## The mean nearest-neighbour distance, band gap and formation energy of crystals that contain nitrogen

Here we turn to 9 crystals that contain nitrogen. Their mean nearest-neighbour distance, band gap and formation energy, as calculated with r2SCAN+rVV10 in VASP, are listed in the table that follows.

| crystal | mean nearest-neighbour distance (Å) | band gap (eV) | formation energy (eV/atom) |
|---|---|---|---|
| NbMoN2 (Pmm2) | 2.2031 | 0.000 | -0.9338 |
| Ta2N (R-3m) | 2.1909 | 0.000 | -0.9007 |
| Al2PN (P-4m2) | 2.0574 | 0.000 | -0.9149 |
| AlB3Sb2N2 (P3m1) | 1.9814 | 0.000 | 0.2779 |
| B4PN3 (Imm2) | 1.5039 | 1.720 | -0.7950 |
| Al6AsN5 (R32) | 1.8580 | 1.038 | -0.8621 |
| ZnSnN2 (R3m) | 2.0396 | 0.000 | -0.0771 |
| InBN2 (Aem2) | 1.6093 | 1.311 | -0.4666 |
| ScBN2 (P-62m) | 1.6284 | 0.000 | -1.0372 |

We can see a general tendency here: where the band gap is larger, the mean nearest-neighbour distance is mostly smaller. Looking closely, Al6AsN5 and ScBN2 do not fit the pattern. The band gap is 1.038 eV for Al6AsN5 and 0.000 eV for ScBN2, while the mean nearest-neighbour distance is 1.8580 Å for Al6AsN5 and 1.6284 Å for ScBN2, so the mean nearest-neighbour distance of Al6AsN5 is larger. The mean nearest-neighbour distance is largest for NbMoN2, where it reaches 2.2031 Å, and smallest for B4PN3, where it comes to 1.5039 Å.